Listed here are density of states near the Fermi level and net spin moment per atom for 13 crystals of three elements. The values were obtained from calculations with optB88-vdW in SIESTA. Before these calculations, the structures were relaxed with PBEsol.

```
crystal   structure  DOS within 0.2 eV of the Fermi level (states/eV per atom)  net moment per atom (μB)
TiCrB3         Cmcm                                                        0.4                       0.2
Ti4NiRu5     P4/mmm                                                        0.9                       0.0
MnNiPd2        Pmm2                                                        1.1                       1.1
Ti3CrN4        C2/m                                                        0.4                       0.1
Co3Ni2Rh       Amm2                                                        0.9                       1.2
Ti4NiRh5     P4/mmm                                                        0.9                       0.0
Fe2CoPd        Cmcm                                                        0.7                       1.8
Ti4NiCu5     P4/mmm                                                        1.0                       0.2
Fe6NiPd      P4/mmm                                                        1.0                       2.1
Fe4Co3Rh     P4/mmm                                                        0.8                       2.2
NiPd2Rh        Pmm2                                                        1.7                       0.4
Co3RuSi4         R3                                                        0.7                       0.0
CoPd2Pt        P2/m                                                        1.4                       0.7
```

The 5 crystals that contain palladium have a mean density of states near the Fermi level of 1.2 states/eV per atom, against 0.8 states/eV per atom for the remaining crystals. The density of states near the Fermi level and the net spin moment per atom do not appear to be related in any clear way here.